We calculated the work function, band gap and mean nearest-neighbour distance of 16 films that contain lutetium with PBE in VASP, and the table collects the results.

```json
[
  {"crystal": "LiLu(0001)", "crystal structure": "–", "film": "11 Å, Li at the surface", "work function (eV)": 2.79, "band gap (eV)": 0.000, "mean nearest-neighbour distance (Å)": 3.2837},
  {"crystal": "LuYC(11-20)", "crystal structure": "–", "film": "7 Å, Lu at the surface", "work function (eV)": 2.91, "band gap (eV)": 0.000, "mean nearest-neighbour distance (Å)": 2.2731},
  {"crystal": "LaLu(0001)", "crystal structure": "–", "film": "11 Å, La at the surface", "work function (eV)": 3.11, "band gap (eV)": 0.000, "mean nearest-neighbour distance (Å)": 3.4569},
  {"crystal": "LaLu2Se3(001)", "crystal structure": "–", "film": "9 Å, Lu at the surface", "work function (eV)": 3.11, "band gap (eV)": 0.000, "mean nearest-neighbour distance (Å)": 2.8690},
  {"crystal": "LuAu(110)", "crystal structure": "CsCl type", "film": "5.0 Å", "work function (eV)": 3.49, "band gap (eV)": 0.000, "mean nearest-neighbour distance (Å)": 2.9028},
  {"crystal": "LuInCu2(110)", "crystal structure": "Heusler", "film": "7.0 Å", "work function (eV)": 3.93, "band gap (eV)": 0.000, "mean nearest-neighbour distance (Å)": 2.7959},
  {"crystal": "LuRuS2(11-20)", "crystal structure": "R-3m", "film": "7.7 Å", "work function (eV)": 3.95, "band gap (eV)": 0.000, "mean nearest-neighbour distance (Å)": 2.4320},
  {"crystal": "Lu2Ga3Tl3(111)", "crystal structure": "–", "film": "10 Å, Tl at the surface", "work function (eV)": 3.96, "band gap (eV)": 0.000, "mean nearest-neighbour distance (Å)": 2.9491},
  {"crystal": "LuAuGe(11-20)", "crystal structure": "P6_3mc", "film": "8.9 Å", "work function (eV)": 3.97, "band gap (eV)": 0.000, "mean nearest-neighbour distance (Å)": 2.6797},
  {"crystal": "LuHf(0001)", "crystal structure": "–", "film": "11 Å, Hf at the surface", "work function (eV)": 3.99, "band gap (eV)": 0.000, "mean nearest-neighbour distance (Å)": 3.1343},
  {"crystal": "Lu2BiSb(001)", "crystal structure": "–", "film": "12 Å, Sb at the surface", "work function (eV)": 4.01, "band gap (eV)": 0.000, "mean nearest-neighbour distance (Å)": 3.0497},
  {"crystal": "LuBi(001)", "crystal structure": "rock salt", "film": "12.5 Å", "work function (eV)": 4.05, "band gap (eV)": 0.000, "mean nearest-neighbour distance (Å)": 3.0755},
  {"crystal": "LuInAu2(110)", "crystal structure": "Heusler", "film": "7.4 Å", "work function (eV)": 4.05, "band gap (eV)": 0.000, "mean nearest-neighbour distance (Å)": 2.9780},
  {"crystal": "Lu2Ga3In3(111)", "crystal structure": "–", "film": "10 Å, In at the surface", "work function (eV)": 4.06, "band gap (eV)": 0.000, "mean nearest-neighbour distance (Å)": 2.9381},
  {"crystal": "LuYAs2(001)", "crystal structure": "–", "film": "12 Å, Lu at the surface", "work function (eV)": 4.14, "band gap (eV)": 0.000, "mean nearest-neighbour distance (Å)": 2.8459},
  {"crystal": "LuNi2B2C(100)", "crystal structure": "I4/mmm", "film": "7.0 Å", "work function (eV)": 4.27, "band gap (eV)": 0.000, "mean nearest-neighbour distance (Å)": 1.8264}
]
```

In this table, the mean nearest-neighbour distance and the work function show no clear relation. The mean nearest-neighbour distance is 2.8690 Å for LaLu2Se3(001) and 2.8459 Å for LuYAs2(001), nearly the same. The work function, however, is 3.11 eV for LaLu2Se3(001) and 4.14 eV for LuYAs2(001).